# Calculated density and volume per atom for crystals of two elements

In this example, VASP and BLYP were used to calculate the density and volume per atom for 11 crystals of two elements, and the results are collected in the table below. BLYP usually gives volumes slightly larger than measured ones, and so densities slightly too low.

```
crystal             density (g/cm³)  volume per atom (Å³)
PdPt (R-3m)                   15.20                 16.47
ZrN (rock salt)                6.95                 12.57
ZrB (rock salt)                5.54                 15.30
BeTe (zinc blende)             4.75                 23.86
GaAs (wurtzite)                4.75                 25.27
GaGe (zinc blende)             4.49                 26.35
NdTe (zinc blende)             4.37                 51.63
TiB2 (P6/mmm)                  4.37                  8.81
Mg3Sb2 (P-3m1)                 3.76                 27.94
CsMg3 (Pmm2)                   2.03                 42.08
CaCl2 (rutile)                 2.03                 30.28
```

One trend stands out: when the volume per atom is larger, the density is in most cases lower. Looking closely, PdPt and TiB2 do not fit the pattern. The volume per atom is 16.47 Å³ for PdPt and 8.81 Å³ for TiB2, while the density is 15.20 g/cm³ for PdPt and 4.37 g/cm³ for TiB2, so the density of PdPt is higher. How can PdPt be denser than TiB2 when its atoms take up more room? Its atoms are heavier on average, 150.8 u against 23.2 u. Since density is mean atomic mass over volume per atom, that difference in mass is what decides it.